# Densities of states near the Fermi level across crystals of space group Pmm2

We calculate the densities of states near the Fermi level of 12 crystals of space group Pmm2 with r2SCAN+rVV10, running VASP, and collect the results in this table. The crystal structures come from an earlier relaxation with PBE. The formula alone fixes the mean atomic mass, so this column is not a calculated result.

```
crystal    mean atomic mass (u)  DOS within 0.2 eV of the Fermi level (states/eV per atom)
HfTi2NbN4                    53                                                       0.39
Zr4Hf3In                    127                                                       0.78
ZrAl2Sn                      66                                                       0.38
HfTaSiGe                    115                                                       0.42
GeSn2C                       81                                                       0.42
Pt2SiGe                     123                                                       0.52
Si2GeC                       35                                                       0.10
Si2SnC                       47                                                       0.24
HfTiSiGe                     82                                                       0.45
ZrTa3Si4                     93                                                       0.42
TaNbN2                       75                                                       0.04
ZrTaSi2                      82                                                       0.49
```

The density of states near the Fermi level ranges from 0.04 states/eV per atom for TaNbN2 to 0.78 states/eV per atom for Zr4Hf3In. A higher density of states near the Fermi level generally goes with a higher mean atomic mass in this table. ZrTaSi2 breaks the pattern relative to HfTaSiGe. Its density of states near the Fermi level is higher (0.49 states/eV per atom against 0.42 states/eV per atom), while its mean atomic mass is lower (82 u against 115 u).